**Computed values for crystals that contain silicon: Debye temperature and elastic constant C12**

Calculated with SevenNet-l3i5 in SevenNet, the Debye temperature and elastic constant C12 of 7 crystals that contain silicon are set out below.

| crystal | elastic Debye temperature (K) | C12 (GPa) |
|---|---|---|
| TiSiO4 (I4_1md) | 848.50 | 40.6 |
| Ti2SiN (R3m) | 613.76 | 125.0 |
| Co4SiGe3 (R3) | 378.61 | 133.1 |
| Ti3Mo3Si2C4 (P3m1) | 518.65 | 145.4 |
| AlW6Si (Pm-3) | 302.53 | 179.9 |
| CoPdSi (P6_3/mmc) | 343.96 | 228.4 |
| NiPtSi (P6_3/mmc) | 295.85 | 239.9 |

- Of the crystals listed, NiPtSi has the highest elastic constant C12 (239.9 GPa) and TiSiO4 the lowest elastic constant C12 (40.6 GPa).
- The Debye temperatures and elastic constants C12 broadly run in opposite directions: crystals with a higher Debye temperature mostly show a lower elastic constant C12.
- The tendency does not hold for Ti3Mo3Si2C4 and Co4SiGe3. Here the crystal with the higher Debye temperature, Ti3Mo3Si2C4 (518.65 K against 378.61 K), has the higher elastic constant C12 (145.4 GPa against 133.1 GPa).
- Averaged over the 3 crystals that contain titanium, the elastic constant C12 is 103.7 GPa. For the others the mean is 195.3 GPa.